## Selenium-doped crystals: maximum atomic spin moment and maximum gap near the Fermi level

For 7 selenium-doped crystals, we collect here the maximum atomic spin moment and maximum gap near the Fermi level as obtained from r2SCAN calculations carried out in VASP 6.6.1. Structural relaxation had been carried out beforehand with PBEsol, and these structures were used without change.

```
crystal    crystal structure                                                             defect  max. spin moment of an atom (μB)  max. gap near the Fermi level (eV)
MnS                     R-3m                                         Se-doped, cell of 28 atoms                             4.273                                 1.4
Rb2ICl                P4/mmm                                         Se-doped, cell of 32 atoms                             0.472                                 3.2
MgF2                P4_2/mnm  Se-doped, −1% biaxial strain in the (001) plane, cell of 24 atoms                             0.529                                 3.4
GaAgTe2                I-42d                                         Se-doped, cell of 32 atoms                             0.230                                 0.4
Ba2BrClF2               P4mm                                         Se-doped, cell of 24 atoms                             0.503                                 3.6
Mg3Br4F2              I4/mmm                                         Se-doped, cell of 36 atoms                             0.503                                 2.2
LiCl               rock salt                                         Se-doped, cell of 54 atoms                             0.460                                 5.8
```

The largest maximum gap near the Fermi level in the table belongs to Se-doped LiCl (5.8 eV), and the smallest to Se-doped GaAgTe2 (0.4 eV). The maximum gap near the Fermi level does not follow the maximum atomic spin moment in any recognizable way across these crystals.